Below are elastic constant C33, elastic constant C13 and Young's modulus for 10 crystals of space group P4/nmm that contain phosphorus. These are calculated values, obtained with PET-OMat-S in UPET 0.3.1.

| crystal | C33 (GPa) | C13 (GPa) | Young's modulus (GPa) |
|---|---|---|---|
| NaSrP | 41.48 | 12.5 | 29.5 |
| KMgP | 41.89 | 16.6 | 49.7 |
| LiBeP | 114.76 | 20.8 | 108.8 |
| LiZrSiP | 125.30 | 48.7 | 183.9 |
| MnCrP | 279.90 | 69.7 | 192.1 |
| NbSiP | 374.34 | 86.0 | 269.3 |
| SmCoPF | 196.44 | 97.4 | 190.3 |
| HfMnP | 354.92 | 104.1 | 295.2 |
| MnFeP | 271.00 | 106.4 | 226.2 |
| TaMnP | 392.50 | 124.0 | 268.8 |

A higher elastic constant C33 tends to go with a higher Young's modulus. This is a tendency, not a strict rule. The tendency does not hold for TaMnP and HfMnP. Here TaMnP has the higher elastic constant C33, 392.50 GPa against 354.92 GPa, but a lower Young's modulus, 268.8 GPa against 295.2 GPa. The highest Young's modulus is found for HfMnP, with 295.2 GPa. The lowest is found for NaSrP, with 29.5 GPa.